### The volume per atom and density of crystals that contain phosphorus

The table brings together 20 crystals that contain phosphorus and their volume per atom and density, every figure the result of a calculation with MACE-MPA-0, run in MACE.

| crystal | volume per atom (Å³) | density (g/cm³) |
|---|---|---|
| MgP2O6 (C2/c) | 11.74 | 2.86 |
| Al2GaP3 (I-4m2) | 20.78 | 2.89 |
| MgSc4P4O (P-43m) | 19.14 | 2.98 |
| AlGa2InP4 (P3m1) | 22.31 | 3.77 |
| AlGaIn2P4 (R3m) | 23.71 | 3.94 |
| AlGa5P4N2 (Cm) | 17.51 | 4.17 |
| Mg2CdAsP (Pmm2) | 21.03 | 4.22 |
| GaBPN (Pmc2_1) | 12.06 | 4.32 |
| ScGaPN (I-4m2) | 14.65 | 4.53 |
| Ga2AsP (F-43m) | 22.21 | 4.59 |
| Y4PClO4 (P2/m) | 17.11 | 4.72 |
| CoNiSi2P2 (R3m) | 13.15 | 4.96 |
| GaIn5As5P (P3m1) | 28.31 | 5.13 |
| In4As3P (Pc) | 28.85 | 5.14 |
| Ga3InSb3P (Pm) | 29.02 | 5.15 |
| Ba2PbP2 (P-4m2) | 33.87 | 5.33 |
| SrCu2P2 (I4/mmm) | 16.92 | 5.43 |
| NiMoP2 (P6_3/mmc) | 13.30 | 6.76 |
| Mo2AsP (Pmm2) | 14.99 | 8.25 |
| FeCo2WP2 (Pmc2_1) | 11.34 | 10.24 |

Knowing the density of a crystal in this table tells one little about its volume per atom. Density follows directly from two numbers: the mean atomic mass and the volume per atom. Dividing the first, in u, by the second, in Å³, and multiplying by 1.6605 gives the density in g/cm³. For density, FeCo2WP2 sits at the upper end of the table with 10.24 g/cm³ and MgP2O6 at the lower end with 2.86 g/cm³. With a density of 5.33 g/cm³, Ba2PbP2 nearly matches SrCu2P2 at 5.43 g/cm³, yet the two part company on volume per atom, with 33.87 Å³ and 16.92 Å³. The 3 crystals that contain magnesium have a mean density of 3.35 g/cm³, against 5.25 g/cm³ for the rest.